**Crystals that contain gallium and their volume per atom and density**

For 11 crystals that contain gallium we calculated the volume per atom and density with PET-OMat-S in UPET 0.3.1, and the table collects those values. The mean atomic mass isn't something we calculated. It follows directly from the formula.

```
crystal        structure  volume per atom (Å³)  mean atomic mass (u)  density (g/cm³)
YGa5N6              C2/m                  10.7                  43.5            6.722
GaBPN             Pmn2_1                  11.9                  31.4            4.377
Ga2Cu          CdI2 type                  15.7                  67.7            7.146
AlGa4P4N             R3m                  18.7                  44.4            3.935
YGaAu           P6_3/mmc                  21.1                 118.5            9.325
Al4Ga2As5N          P3m1                  21.3                  53.0            4.137
GaInAs2             R-3m                  21.6                  83.6            6.431
AlGa5As6            C222                  23.8                  68.8            4.803
GaIn5P6             P3m1                  25.5                  69.1            4.498
AlGa3In2Sb5As         Cm                  31.1                  95.8            5.120
AlGa2InSb4            Cm                  31.6                  96.0            5.044
```

Among these crystals, AlGa2InSb4 has the largest volume per atom, 31.6 Å³, while YGa5N6 has the smallest, 10.7 Å³. Now compare volume per atom with mean atomic mass: crystals with a larger volume per atom mostly have a higher mean atomic mass too. If you compare GaIn5P6 with YGaAu, it goes against the trend. GaIn5P6 has the larger volume per atom (25.5 Å³ against 21.1 Å³), and still its mean atomic mass (69.1 u) is lower than that of YGaAu (118.5 u).